We calculate the minimum optical phonon frequency, maximum zone-centre phonon frequency without LO shift and shear modulus of 18 crystals of two elements with r2SCAN+D3(BJ), running GPAW 26.7.0, and collect the results in this table.

```json
[
  {"crystal": "InP", "structure": "wurtzite", "min. optical phonon at Γ (cm⁻¹)": 54, "max. phonon at Γ, no LO shift (cm⁻¹)": 340.0, "shear modulus (GPa)": 34.2},
  {"crystal": "Li2S", "structure": "antifluorite", "min. optical phonon at Γ (cm⁻¹)": 346, "max. phonon at Γ, no LO shift (cm⁻¹)": 395.8, "shear modulus (GPa)": 36.2},
  {"crystal": "ZrS2", "structure": "CdI2 type", "min. optical phonon at Γ (cm⁻¹)": 163, "max. phonon at Γ, no LO shift (cm⁻¹)": 329.1, "shear modulus (GPa)": 26.7},
  {"crystal": "HgI", "structure": "I4/mmm", "min. optical phonon at Γ (cm⁻¹)": 30, "max. phonon at Γ, no LO shift (cm⁻¹)": 182.4, "shear modulus (GPa)": 7.4},
  {"crystal": "MgCl2", "structure": "CdI2 type", "min. optical phonon at Γ (cm⁻¹)": 165, "max. phonon at Γ, no LO shift (cm⁻¹)": 353.2, "shear modulus (GPa)": 14.9},
  {"crystal": "HfTe2", "structure": "CdI2 type", "min. optical phonon at Γ (cm⁻¹)": 94, "max. phonon at Γ, no LO shift (cm⁻¹)": 183.0, "shear modulus (GPa)": 20.9},
  {"crystal": "GaSe", "structure": "R3m", "min. optical phonon at Γ (cm⁻¹)": 59, "max. phonon at Γ, no LO shift (cm⁻¹)": 318.1, "shear modulus (GPa)": 20.4},
  {"crystal": "HgBr", "structure": "I4/mmm", "min. optical phonon at Γ (cm⁻¹)": 36, "max. phonon at Γ, no LO shift (cm⁻¹)": 205.8, "shear modulus (GPa)": 7.4},
  {"crystal": "HfSe2", "structure": "CdI2 type", "min. optical phonon at Γ (cm⁻¹)": 110, "max. phonon at Γ, no LO shift (cm⁻¹)": 224.7, "shear modulus (GPa)": 24.7},
  {"crystal": "SnSe2", "structure": "CdI2 type", "min. optical phonon at Γ (cm⁻¹)": 123, "max. phonon at Γ, no LO shift (cm⁻¹)": 250.9, "shear modulus (GPa)": 20.1},
  {"crystal": "AsI3", "structure": "R-3", "min. optical phonon at Γ (cm⁻¹)": 38, "max. phonon at Γ, no LO shift (cm⁻¹)": 204.6, "shear modulus (GPa)": 8.6},
  {"crystal": "PtSe2", "structure": "CdI2 type", "min. optical phonon at Γ (cm⁻¹)": 173, "max. phonon at Γ, no LO shift (cm⁻¹)": 226.9, "shear modulus (GPa)": 31.9},
  {"crystal": "PI3", "structure": "P6_3", "min. optical phonon at Γ (cm⁻¹)": 30, "max. phonon at Γ, no LO shift (cm⁻¹)": 304.4, "shear modulus (GPa)": 5.4},
  {"crystal": "PtS2", "structure": "CdI2 type", "min. optical phonon at Γ (cm⁻¹)": 305, "max. phonon at Γ, no LO shift (cm⁻¹)": 344.7, "shear modulus (GPa)": 37.9},
  {"crystal": "SnI4", "structure": "P-43m", "min. optical phonon at Γ (cm⁻¹)": 41, "max. phonon at Γ, no LO shift (cm⁻¹)": 204.2, "shear modulus (GPa)": 3.6},
  {"crystal": "HgCl", "structure": "I4/mmm", "min. optical phonon at Γ (cm⁻¹)": 39, "max. phonon at Γ, no LO shift (cm⁻¹)": 258.7, "shear modulus (GPa)": 7.4},
  {"crystal": "GaP", "structure": "wurtzite", "min. optical phonon at Γ (cm⁻¹)": 79, "max. phonon at Γ, no LO shift (cm⁻¹)": 386.1, "shear modulus (GPa)": 55.8},
  {"crystal": "ZrTe2", "structure": "CdI2 type", "min. optical phonon at Γ (cm⁻¹)": 104, "max. phonon at Γ, no LO shift (cm⁻¹)": 218.3, "shear modulus (GPa)": 21.1}
]
```

The data show a tendency for the shear modulus to follow the minimum optical phonon frequency, so crystals with a higher minimum optical phonon frequency mostly show a higher shear modulus. The tendency does not hold for MgCl2 and InP. Although MgCl2 has a higher minimum optical phonon frequency (165 cm⁻¹, against 54 cm⁻¹ for InP), its shear modulus of 14.9 GPa is lower than the 34.2 GPa of InP. One more exception comes from ZrS2 and GaP. Although ZrS2 has the higher minimum optical phonon frequency, 163 cm⁻¹ compared with 79 cm⁻¹, its shear modulus of 26.7 GPa is lower than the 55.8 GPa of GaP. For the 4 crystals that contain iodine, the shear modulus averages 6.2 GPa, compared with 25.7 GPa for the rest. GaP has the highest shear modulus in the table, at 55.8 GPa, and SnI4 has the lowest, at 3.6 GPa.